**Arsenic-doped crystals: density of states near the Fermi level and substitution energy**

The table below gathers 15 arsenic-doped crystals and gives their density of states near the Fermi level and substitution energy, all calculated with PBEsol in VASP 6.6.1.

\begin{tabular}{lrrrr}
\hline
crystal & crystal structure & defect & DOS within 0.4 eV of the Fermi level (states/eV per atom) & substitution energy (eV) \\
\hline
Hg2TeS & R3m & As-doped, cell of 28 atoms & 0.181 & 0.7 \\
Si4Ge2SnC3 & P3m1 & As-doped, cell of 30 atoms & 0.221 & 1.1 \\
Si4Ge3C & Amm2 & As-doped, cell of 32 atoms & 0.143 & -0.3 \\
WMoSi4 & P2\_1/m & As-doped, cell of 24 atoms & 0.168 & 1.2 \\
Hf3Ge2 & P4/mbm & As-doped, cell of 30 atoms & 0.608 & -0.5 \\
Co3NiSi8 & C2/m & As-doped, cell of 36 atoms & 0.250 & 0.9 \\
Si3C & P3m1 & As-doped, cell of 36 atoms & 0.250 & 0.8 \\
SiSn & Cm & As-doped, cell of 32 atoms & 0.208 & 0.0 \\
PdS & NiAs type & As-doped, +2\% biaxial strain in the (0001) plane, cell of 36 atoms & 0.573 & -0.2 \\
TaSiC2 & R3m & As-doped, cell of 28 atoms & 0.316 & 0.3 \\
RuSi & CsCl type & As-doped, cell of 32 atoms & 0.189 & 1.7 \\
CuRh2Se4 & spinel & As-doped, cell of 28 atoms & 0.375 & 0.3 \\
Ag5HgSn2 & Pm & As-doped, cell of 32 atoms & 0.271 & 0.5 \\
Si4GeC3 & Amm2 & As-doped, cell of 32 atoms & 0.099 & -0.6 \\
VW3Si6Ge2 & C2/m & As-doped, cell of 36 atoms & 0.246 & 0.6 \\
\hline
\end{tabular}

Knowing the substitution energy of a crystal here says little about its density of states near the Fermi level, as the two do not follow each other in any clear way. The highest substitution energy in the table belongs to As-doped RuSi, at 1.7 eV, while As-doped Si4GeC3 sits at the other end with −0.6 eV. The defect energies assume neutral defects and atoms that are exchanged with the pure elements.